Crystals of space group Pm-3 and their density of states near the Fermi level, density and lattice parameter a

This table collects calculated density of states near the Fermi level, density and lattice parameter a for 7 crystals of space group Pm-3, obtained with PBEsol as implemented in Quantum ESPRESSO 7.5.

| crystal | DOS within 0.2 eV of the Fermi level (states/eV per atom) | density (g/cm³) | a (Å) |
|---|---|---|---|
| Nb6InCd | 1.52 | 9.037 | 5.2436 |
| Nb6GaSn | 1.49 | 8.858 | 5.1902 |
| Nb6AlPt | 1.39 | 9.554 | 5.1360 |
| Ta6SiGe | 1.04 | 14.899 | 5.0911 |
| V6PdPt | 1.39 | 9.408 | 4.7499 |
| V6FeAu | 0.99 | 8.930 | 4.7003 |
| V6CoNi | 1.05 | 7.237 | 4.5967 |

Among these crystals, the highest density of states near the Fermi level belongs to Nb6InCd, at 1.52 states/eV per atom, and the lowest to V6FeAu, at 0.99 states/eV per atom. There is a tendency for the lattice parameter a to be larger where the density of states near the Fermi level is higher. One case against the tendency: V6PdPt, with a higher density of states near the Fermi level than Ta6SiGe (1.39 states/eV per atom against 1.04 states/eV per atom), has a lattice parameter a of 4.7499 Å, which is smaller than the 5.0911 Å of Ta6SiGe. Split by whether they contain niobium, the crystals give mean values of density of states near the Fermi level of 1.47 states/eV per atom for the 3 that do and 1.12 states/eV per atom for those that do not.